The table gives the defect formation energy and density of states near the Fermi level calculated for 12 point defects in crystals that contain gold. The calculations were performed with VASP at the PBEsol level.

```
crystal    crystal structure                                                                        defect  defect formation energy (eV)  DOS within 0.4 eV of the Fermi level (states/eV per atom)
Co3Au             Cu3Au type                                           Au-on-Co antisite, cell of 32 atoms                          -0.2                                                      1.103
AuPt7                  Fm-3m                           Au-on-Pt antisite (next to 12 Pt), cell of 32 atoms                           0.3                                                      1.227
Au5Sb                    R32                         Au vacancy (next to 10 Au and 2 Sb), cell of 23 atoms                           0.4                                                      0.323
CaAl9CoAu              P-6m2                                    Al vacancy (2-fold site), cell of 23 atoms                           0.8                                                      0.297
InAu3                   Pmmn                                                  In vacancy, cell of 31 atoms                           0.8                                                      0.324
Au2PbP2                 Cmcm                              P-on-Au antisite (3-fold site), cell of 30 atoms                           1.0                                                      0.315
LaAu                    Cmcm     B interstitial, −0.5% biaxial strain in the (001) plane, cell of 25 atoms                           1.1                                                      0.826
Li2AuP              P6_3/mmc  Au-on-P antisite, +1.2% biaxial strain in the (0001) plane, cell of 72 atoms                           1.2                                                      0.121
AuSn2               fluorite                                             Sn interstitial, cell of 25 atoms                           1.4                                                      0.467
AgAu3                   C2/m                                              O interstitial, cell of 37 atoms                           1.5                                                      0.288
YAuPb           half-Heusler                                                  Au vacancy, cell of 23 atoms                           1.6                                                      0.218
InAuO2                  R-3m                                             Au interstitial, cell of 29 atoms                           2.4                                                      0.087
```

Among the crystals considered, the Au interstitial in InAuO2 has the highest defect formation energy, at 2.4 eV, while the lowest defect formation energy, -0.2 eV, is obtained for the Au-on-Co antisite in Co3Au. Crystals with a higher defect formation energy tend to have a lower density of states near the Fermi level.

This tendency does not hold for the Sn interstitial in AuSn2 and the Al vacancy in CaAl9CoAu. Although the Sn interstitial in AuSn2 has the higher defect formation energy of the two (1.4 eV against 0.8 eV), its density of states near the Fermi level, 0.467 states/eV per atom, is higher than that of the Al vacancy in CaAl9CoAu, 0.297 states/eV per atom. Likewise, the B interstitial in LaAu has a higher defect formation energy than the Au vacancy in Au5Sb (1.1 eV and 0.4 eV, respectively), yet the density of states near the Fermi level of the B interstitial in LaAu is higher (0.826 states/eV per atom compared with 0.323 states/eV per atom).

Neutral defects are assumed throughout, and the pure elements serve as the reservoir with which atoms are exchanged.